**Single layers that contain sulfur: minimum direct gap and mean nearest-neighbour distance**

The table lists minimum direct gap and mean nearest-neighbour distance for 8 single layers that contain sulfur, calculated with r2SCAN+D4 in the unnamed code.

| crystal | minimum direct gap (eV) | mean nearest-neighbour distance (Å) |
|---|---|---|
| Cu2SO4 | 2.7 | 1.5857 |
| Ga4TeSeS2 | 2.0 | 2.3919 |
| GaInS2 | 2.5 | 2.4299 |
| InS | 2.7 | 2.5250 |
| In4TeSeS2 | 1.8 | 2.5838 |
| In2SeS | 2.2 | 2.5842 |
| In6Te2Se3S | 2.0 | 2.6434 |
| Bi4SeS5 | 1.7 | 2.7784 |

Ga4TeSeS2 and GaInS2 have nearly the same mean nearest-neighbour distance (2.3919 Å and 2.4299 Å) but clearly different minimum direct gaps (2.0 eV and 2.5 eV). By and large, the crystals with the larger mean nearest-neighbour distance are those with the smaller minimum direct gap.

Against this tendency, the mean nearest-neighbour distance of InS exceeds that of Ga4TeSeS2 (2.5250 Å against 2.3919 Å), while its minimum direct gap is larger: 2.7 eV against 2.0 eV. Averaged over the 5 crystals that contain selenium, the minimum direct gap is 1.9 eV. Over the remaining crystals it is 2.6 eV.